# Computed band gap, density and minimum optical phonon frequency for crystals that contain indium

We calculated the band gap, density and minimum optical phonon frequency of 15 crystals that contain indium using r2SCAN as implemented in VASP, and the results are collected in the following table. Unlike the other columns, the mean atomic mass was obtained from the formula rather than from the calculations.

```json
[
  {"crystal": "InAsS4 (I-4)", "mean atomic mass (u)": 53.00, "band gap (eV)": 2.273, "density (g/cm³)": 3.342, "min. optical phonon at Γ (cm⁻¹)": 77},
  {"crystal": "KIn3Sb2Te2 (P-4m2)", "mean atomic mass (u)": 110.28, "band gap (eV)": 0.425, "density (g/cm³)": 4.608, "min. optical phonon at Γ (cm⁻¹)": 18},
  {"crystal": "InCdPS (R3m)", "mean atomic mass (u)": 72.57, "band gap (eV)": 1.146, "density (g/cm³)": 4.704, "min. optical phonon at Γ (cm⁻¹)": 48},
  {"crystal": "Al3Ga2InSb6 (Pm)", "mean atomic mass (u)": 88.81, "band gap (eV)": 0.849, "density (g/cm³)": 4.883, "min. optical phonon at Γ (cm⁻¹)": 36},
  {"crystal": "AlIn2As3 (Imm2)", "mean atomic mass (u)": 80.23, "band gap (eV)": 0.810, "density (g/cm³)": 5.043, "min. optical phonon at Γ (cm⁻¹)": 58},
  {"crystal": "In3As2P (Pmm2)", "mean atomic mass (u)": 87.55, "band gap (eV)": 0.350, "density (g/cm³)": 5.278, "min. optical phonon at Γ (cm⁻¹)": 42},
  {"crystal": "AlInSbN (P3m1)", "mean atomic mass (u)": 69.39, "band gap (eV)": 0.000, "density (g/cm³)": 5.327, "min. optical phonon at Γ (cm⁻¹)": 66},
  {"crystal": "In4As3P (P-43m)", "mean atomic mass (u)": 89.38, "band gap (eV)": 0.305, "density (g/cm³)": 5.345, "min. optical phonon at Γ (cm⁻¹)": 56},
  {"crystal": "InAgSe2 (P3m1)", "mean atomic mass (u)": 95.16, "band gap (eV)": 0.000, "density (g/cm³)": 5.566, "min. optical phonon at Γ (cm⁻¹)": 27},
  {"crystal": "In2PN (P-4m2)", "mean atomic mass (u)": 68.66, "band gap (eV)": 0.000, "density (g/cm³)": 5.629, "min. optical phonon at Γ (cm⁻¹)": 89},
  {"crystal": "In4BiSb3 (P-43m)", "mean atomic mass (u)": 129.19, "band gap (eV)": 0.000, "density (g/cm³)": 5.950, "min. optical phonon at Γ (cm⁻¹)": 34},
  {"crystal": "ScIn5N6 (P-4m2)", "mean atomic mass (u)": 58.59, "band gap (eV)": 0.415, "density (g/cm³)": 6.292, "min. optical phonon at Γ (cm⁻¹)": 67},
  {"crystal": "ScAlIn2N4 (Cmmm)", "mean atomic mass (u)": 44.70, "band gap (eV)": 1.538, "density (g/cm³)": 6.532, "min. optical phonon at Γ (cm⁻¹)": 79},
  {"crystal": "GaIn2N3 (Imm2)", "mean atomic mass (u)": 56.90, "band gap (eV)": 0.353, "density (g/cm³)": 6.688, "min. optical phonon at Γ (cm⁻¹)": 107},
  {"crystal": "GaInN2 (R-3m)", "mean atomic mass (u)": 53.14, "band gap (eV)": 1.042, "density (g/cm³)": 7.995, "min. optical phonon at Γ (cm⁻¹)": 136}
]
```

- The highest minimum optical phonon frequency in the table is found for GaInN2, at 136 cm⁻¹, and the lowest for KIn3Sb2Te2, at 18 cm⁻¹.
- The mean atomic mass tends to decrease as the minimum optical phonon frequency increases, so that crystals whose minimum optical phonon frequency is higher mostly show a lower mean atomic mass.
- This trend does not hold for every pair, however. Of In4As3P and In3As2P, In4As3P has the higher minimum optical phonon frequency (56 cm⁻¹ against 42 cm⁻¹), yet its mean atomic mass (89.38 u) is higher than that of In3As2P (87.55 u).
- Another case of this kind is In2PN, whose minimum optical phonon frequency of 89 cm⁻¹ exceeds the 77 cm⁻¹ of InAsS4, yet whose mean atomic mass of 68.66 u is higher than the corresponding 53.00 u.
- Averaged over the 6 crystals that contain nitrogen, the minimum optical phonon frequency is 91 cm⁻¹, compared with 44 cm⁻¹ for the others.